Crystals that contain antimony: effective hole mass and band gap

Below are PBEsol+D3 results for 9 crystals that contain antimony. The calculations were run in SIESTA and give the effective hole mass and band gap of each crystal.

```
crystal       structure  hole mass (mₑ)  band gap (eV)
AlIn4SbAs3P          P1           0.063          0.314
Sr2Sb2S3O2         C2/m           0.422          0.850
Ga5Sb4P             I-4           0.055          0.335
Li3Sb             Fm-3m           0.272          0.708
CsKAgSbCl6        F-43m           0.333          1.066
InSbSe3             R3m           0.275          0.344
Sb2Se3             Pnma           0.417          0.730
Ga6SbAs2P3           Cm           0.147          0.463
AlIn4SbAs2P2         C2           0.094          0.480
```

In this table, effective hole mass and band gap mostly rise together. A few crystals may depart from this. The trend does not hold for InSbSe3 and AlIn4SbAs2P2. InSbSe3 has a larger effective hole mass than AlIn4SbAs2P2 (0.275 mₑ and 0.094 mₑ). Its band gap of 0.344 eV is still smaller than the 0.480 eV of AlIn4SbAs2P2.